Here we collect the minimum optical phonon frequencies of 8 crystals that contain nitrogen. The values come from calculations with SevenNet-l3i5, run in SevenNet. The mean atomic mass comes from the chemical formula, not from the calculations.

\begin{tabular}{lrr}
\hline
crystal & min. optical phonon at Γ (cm⁻¹) & mean atomic mass (u) \\
\hline
ScBN2 (C2/m) & -393 & 21 \\
Zr2HfSiN4 (Pmm2) & -281 & 56 \\
Ta7CrN8 (P-3m1) & -242 & 89 \\
Ta5MoN6 (P-31m) & -94 & 90 \\
Sc5Ga2N7 (C2/m) & -87 & 33 \\
Nb2Cr2CN (P4mm) & -63 & 53 \\
Zr2CN (R-3m) & 141 & 52 \\
ZrN (NiAs type) & 170 & 53 \\
\hline
\end{tabular}

The lowest minimum optical phonon frequency belongs to ScBN2 (-393 cm⁻¹). The highest belongs to ZrN (170 cm⁻¹). Knowing the minimum optical phonon frequency of a crystal here says little about its mean atomic mass.

Negative values in the phonon table mark imaginary frequencies. Where they occur, the structure is not stable in this form.